For 11 chlorine-doped crystals we calculated the distance to the site's neighbours and change in volume per atom with GFN1-xTB in tblite, and the results are in the table below.

| crystal | crystal structure | defect | mean distance to neighbours (Å) | change in volume (%) |
|---|---|---|---|---|
| AlAs | zinc blende | Cl-doped, cell of 54 atoms | 2.50 | 2.8 |
| W3MoSe5S3 | P3m1 | Cl-doped, cell of 36 atoms | 2.67 | 0.0 |
| Mo2SeS3 | P3m1 | Cl-doped, cell of 24 atoms | 2.91 | 1.5 |
| NbMo3Se8 | Pmm2 | Cl-doped, cell of 24 atoms | 2.62 | -0.9 |
| Ti4C3N | R-3m | Cl-doped, cell of 32 atoms | 2.33 | 3.9 |
| Ti4CN3 | R-3m | Cl-doped, cell of 32 atoms | 2.33 | 3.2 |
| W2Se3S | P3m1 | Cl-doped, cell of 24 atoms | 2.56 | 0.3 |
| ZrMoS4 | P-6m2 | Cl-doped, −1.6% biaxial strain in the (0001) plane, cell of 24 atoms | 2.57 | 0.6 |
| Ti3CN2 | P-3m1 | Cl-doped, cell of 24 atoms | 2.33 | 5.4 |
| WS2 | R3m | Cl-doped, cell of 48 atoms | 2.59 | 0.2 |
| Ti2N | I4_1/amd | Cl-doped, cell of 30 atoms | 2.34 | 3.7 |

In terms of change in volume per atom, Cl-doped NbMo3Se8 sits at the low end with -0.9 % and Cl-doped Ti3CN2 at the high end with 5.4 %. On the whole, the change in volume per atom and the distance to the site's neighbours move in opposite directions: a larger change in volume per atom tends to come with a smaller distance to the site's neighbours. The trend breaks for Cl-doped Mo2SeS3 and Cl-doped WS2. Cl-doped Mo2SeS3 has a change in volume per atom of 1.5 % and Cl-doped WS2 one of 0.2 %, yet the distance to the site's neighbours is 2.91 Å for Cl-doped Mo2SeS3 and 2.59 Å for Cl-doped WS2, so larger for Cl-doped Mo2SeS3. Averaged over the 4 crystals that contain titanium, the change in volume per atom is 4.0 %. For the rest it is 0.6 %.